The table below collects the band gap and volume per atom of 12 crystals of two elements, all of which were calculated with PBE+D4 in the unnamed plane-wave code. As is usual for PBE+D4, the calculated band gaps are likely to be somewhat smaller than measured values.

| crystal | band gap (eV) | volume per atom (Å³) |
|---|---|---|
| GdO (zinc blende) | 0.00 | 19.2 |
| NiO (rock salt) | 2.06 | 9.1 |
| SnTe (rock salt) | 0.09 | 31.3 |
| NaH (rock salt) | 3.85 | 13.8 |
| SnSe2 (CdI2 type) | 0.38 | 25.5 |
| CaF2 (Pmc2_1) | 6.28 | 14.7 |
| BeSe (zinc blende) | 2.61 | 16.8 |
| MoS2 (P6_3/mmc) | 0.88 | 17.5 |
| VN (rock salt) | 0.00 | 8.5 |
| TiC (rock salt) | 0.00 | 10.0 |
| MgSe (rock salt) | 1.83 | 20.2 |
| AgO (CsCl type) | 0.00 | 11.7 |

In this table, the volume per atom and the band gap do not appear to be related in any clear way.